The density of states near the Fermi level and surface energy given here for 11 films that contain germanium are computed values. They come from PBE calculations carried out with GPAW.

```
crystal	crystal structure	film	DOS within 0.2 eV of the Fermi level (states/eV per atom)	surface energy (J/m²)
KNaGe7(11-20)	P3m1	12.6 Å	0.258	0.253
PtGe(100)	Pnma	11.7 Å	0.338	1.264
Pd2SiGe(100)	Pmn2_1	7.0 Å	0.376	1.146
Na2Au2GePb(010)	Cm	6.9 Å	0.409	0.496
MgNi2AgGe2(100)	Pmn2_1	6.1 Å	0.539	1.059
CoCuSiGe(010)	Pmn2_1	11.3 Å	0.604	1.393
W2MoSi3Ge3(010)	Cm	9.3 Å	0.607	1.891
NbIrGe(001)	Pnma	7.5 Å	0.644	2.229
TiGe2(100)	Fddd	3.8 Å	0.687	1.372
NiPtGe(100)	I-4m2	7.7 Å	0.731	1.297
NiIrRu2Ge2(001)	P-4m2	12.5 Å	1.487	1.498
```

The density of states near the Fermi level of NiIrRu2Ge2(001) is the highest in this set, at 1.487 states/eV per atom. At the other end, KNaGe7(11-20) has a density of states near the Fermi level of 0.258 states/eV per atom. Crystals with a higher density of states near the Fermi level tend to have a higher surface energy. The trend is not strict. An example against the trend is NiPtGe(100). Its density of states near the Fermi level of 0.731 states/eV per atom exceeds the 0.607 states/eV per atom of W2MoSi3Ge3(010). Its surface energy of 1.297 J/m² is nonetheless lower than that of W2MoSi3Ge3(010), which is 1.891 J/m². Averaged over the 3 crystals that contain nickel, the density of states near the Fermi level is 0.919 states/eV per atom. Averaged over the rest, it is 0.490 states/eV per atom.